# Formation energy, mean nearest-neighbour distance and density across crystals of three elements

For 12 crystals of three elements, the formation energy, mean nearest-neighbour distance and density given here were computed with SevenNet-l3i5, using SevenNet.

```
crystal,structure,formation energy (eV/atom),mean nearest-neighbour distance (Å),density (g/cm³)
CsMnI3,P6_3/mmc,-1.0329,3.1600,4.517
SiGe3Pb2,P3m1,0.1535,2.6124,6.395
Ru4GeSn3,R3,-0.0818,2.5583,10.082
Be3CdTe4,P-43m,-0.3600,2.5442,5.143
V12Al3Sn,Fm-3,-0.1335,2.4367,5.853
V2CuSe4,spinel,-0.5619,2.4076,5.700
K2CaF4,I4/mmm,-3.2733,2.3287,2.386
MgSnO2,P4_2mc,-1.7747,2.0686,3.893
Mg2Sn3O8,P6_3mc,-1.9340,2.0669,5.392
ZrGe3O8,Cmmm,-1.5372,2.0089,5.908
MgZn3O4,P3m1,-1.7399,1.9998,4.774
UOsB4,Cmmm,-0.5007,1.9799,12.785
```

The highest formation energy in the set belongs to SiGe3Pb2 (0.1535 eV/atom), and the lowest belongs to K2CaF4 (−3.2733 eV/atom). The formation energy and the density move largely in step, and a higher density is found mostly among the crystals whose formation energy is higher.

Compare Be3CdTe4 with ZrGe3O8. The former has the higher formation energy, −0.3600 eV/atom against −1.5372 eV/atom, but its density is lower, 5.143 g/cm³ against 5.908 g/cm³. CsMnI3 and Mg2Sn3O8 likewise run against the tendency, since CsMnI3 combines the higher formation energy of the two, −1.0329 eV/atom versus −1.9340 eV/atom, with a density of 4.517 g/cm³ that is lower than the 5.392 g/cm³ found for Mg2Sn3O8. Taking only the 4 crystals that contain oxygen, the formation energy averages −1.7464 eV/atom, whereas the others average −0.7238 eV/atom.